### Lattice parameter a, formation energy and maximum atomic spin moment computed for crystals with the spinel structure

We calculated the lattice parameter a, formation energy and maximum atomic spin moment of 10 crystals with the spinel structure with PBEsol, using VASP 6.6.1, and the results are collected in the following table. Only the mean atomic mass is taken directly from the formula rather than from the calculations.

<table>
<tr><th>crystal</th><th>mean atomic mass (u)</th><th>a (Å)</th><th>formation energy (eV/atom)</th><th>max. spin moment of an atom (μB)</th></tr>
<tr><td>MnAl2O4</td><td>25</td><td>8.1842</td><td>-2.6519</td><td>4.3</td></tr>
<tr><td>AlFe2O4</td><td>29</td><td>8.2594</td><td>-1.8153</td><td>3.8</td></tr>
<tr><td>TiNi2O4</td><td>33</td><td>8.2668</td><td>-1.7225</td><td>1.5</td></tr>
<tr><td>Cr2FeO4</td><td>32</td><td>8.2781</td><td>-1.7421</td><td>3.3</td></tr>
<tr><td>MnGa2O4</td><td>37</td><td>8.4347</td><td>-1.8219</td><td>4.3</td></tr>
<tr><td>In2NiO4</td><td>50</td><td>8.8995</td><td>-1.2404</td><td>1.6</td></tr>
<tr><td>MnIn2O4</td><td>50</td><td>9.0132</td><td>-1.5639</td><td>4.4</td></tr>
<tr><td>Mn2ZnS4</td><td>43</td><td>9.6412</td><td>-0.6554</td><td>2.0</td></tr>
<tr><td>Ti2FeS4</td><td>40</td><td>9.8680</td><td>-1.1270</td><td>2.5</td></tr>
<tr><td>Cr2CdS4</td><td>49</td><td>10.1579</td><td>-0.6987</td><td>2.9</td></tr>
</table>

- The formation energy ranges from -2.6519 eV/atom for MnAl2O4 to -0.6554 eV/atom for Mn2ZnS4.
- For most of the crystals, a higher formation energy goes together with a larger lattice parameter a.
- One departure from the trend involves TiNi2O4 and MnGa2O4: TiNi2O4 has the higher formation energy of the two (-1.7225 eV/atom versus -1.8219 eV/atom) but the smaller lattice parameter a (8.2668 Å versus 8.4347 Å).
- The 3 crystals that contain sulfur have a mean formation energy of -0.8270 eV/atom, compared with -1.7940 eV/atom for the remainder.